For 7 crystals that contain lead, I give the Debye temperature and elastic constant C11 below. These are calculated values, obtained with revTPSS as implemented in VASP 6.6.1.

| crystal | structure | elastic Debye temperature (K) | C11 (GPa) |
|---|---|---|---|
| PbS | rock salt | 226 | 147.1 |
| PbZrO3 | cubic perovskite | 438 | 327.1 |
| HfPbO3 | cubic perovskite | 412 | 354.2 |
| PbTiO3 | cubic perovskite | 510 | 336.9 |
| SnPbTeS | P4/mmm | 211 | 83.2 |
| PbSe | rock salt | 201 | 135.4 |
| CsPbBr3 | cubic perovskite | 131 | 47.7 |

As a rule, the Debye temperature is higher where the elastic constant C11 is higher, with some exceptions. HfPbO3 and PbZrO3 do not fit the tendency. With 354.2 GPa against 327.1 GPa, HfPbO3 has the higher elastic constant C11, while its Debye temperature of 412 K is lower than the 438 K of PbZrO3.